# Values of densities across crystals of space group P-3m1

We ran PBE calculations in the unnamed plane-wave code on 13 crystals of space group P-3m1 and collected their densities in the table below. No calculation is needed for the mean atomic mass: it follows from the chemical formula.

\begin{tabular}{lrr}
\hline
crystal & mean atomic mass (u) & density (g/cm³) \\
\hline
Re & 186 & 18.46 \\
Hf5H2 & 128 & 12.46 \\
Sn2Sb3Te & 122 & 5.54 \\
In2Te2O & 100 & 4.65 \\
Ni3Cu2 & 61 & 8.93 \\
Sn2C3 & 55 & 6.33 \\
Sc5Al & 42 & 2.98 \\
RuSi6 & 39 & 3.29 \\
Mg5CdS6 & 36 & 3.21 \\
SiP5 & 30 & 2.34 \\
Na2P3 & 28 & 2.21 \\
GaO5 & 25 & 2.98 \\
Na3H2 & 14 & 1.29 \\
\hline
\end{tabular}

Crystals with a higher density tend to have a higher mean atomic mass as well, though this is a tendency and not a strict rule. For Ni3Cu2 and Sn2Sb3Te the rule breaks down. The density is 8.93 g/cm³ for Ni3Cu2 and 5.54 g/cm³ for Sn2Sb3Te, while the mean atomic mass is 61 u for Ni3Cu2 and 122 u for Sn2Sb3Te, so the mean atomic mass of Ni3Cu2 is lower.

It may look odd that Sn2Sb3Te is less dense than Ni3Cu2 while its atoms are heavier. The explanation is the volume per atom: 36.51 Å³ for Sn2Sb3Te against 11.27 Å³ for Ni3Cu2. Since density is mean atomic mass over volume per atom, the extra room more than makes up for the heavier atoms. A further exception comes from comparing Sn2C3 with In2Te2O. For density, Sn2C3 reaches 6.33 g/cm³ and In2Te2O reaches 4.65 g/cm³, so the density of Sn2C3 is higher. Even so, the mean atomic mass of Sn2C3 (55 u) is lower than that of In2Te2O (100 u). For In2Te2O the atoms are heavier than for Sn2C3, yet In2Te2O is less dense. The reason is that they take up more room, 35.79 Å³ per atom compared with 14.34 Å³, and density is mean atomic mass over volume per atom. Of all the entries, Re has the highest density, at 18.46 g/cm³, and Na3H2 has the lowest, at 1.29 g/cm³.